### Computed minimum optical phonon frequency and Poisson's ratio across crystals of three elements

Using the unnamed code with r2SCAN+D3(BJ), we obtained the minimum optical phonon frequency and Poisson's ratio of 9 crystals of three elements, listed below.

| crystal | structure | min. optical phonon at Γ (cm⁻¹) | Poisson's ratio |
|---|---|---|---|
| ScInN2 | R-3m | 142.25 | 0.25 |
| HfGeO4 | Cmmm | 133.42 | 0.28 |
| GaInN2 | R-3m | 131.67 | 0.28 |
| La2ReO5 | P4/n | 69.26 | 0.31 |
| Zn3TeS2 | I-4m2 | 62.44 | 0.30 |
| ZnSn2O3 | P2_1/m | 48.15 | 0.25 |
| BiTeS2 | C2 | 31.70 | 0.32 |
| Ba6GaN5 | P6_3/mcm | 29.46 | 0.39 |
| H6Se4C13 | P-1 | 23.64 | 0.32 |

- The Poisson's ratio and the minimum optical phonon frequency broadly move in opposite directions: where the Poisson's ratio is higher, the minimum optical phonon frequency is mostly lower.
- For HfGeO4 and ZnSn2O3 the pattern is reversed: HfGeO4 leads in Poisson's ratio (0.28 against 0.25), yet its minimum optical phonon frequency is higher (133.42 cm⁻¹ against 48.15 cm⁻¹).
- The minimum optical phonon frequency ranges from 23.64 cm⁻¹ for H6Se4C13 to 142.25 cm⁻¹ for ScInN2.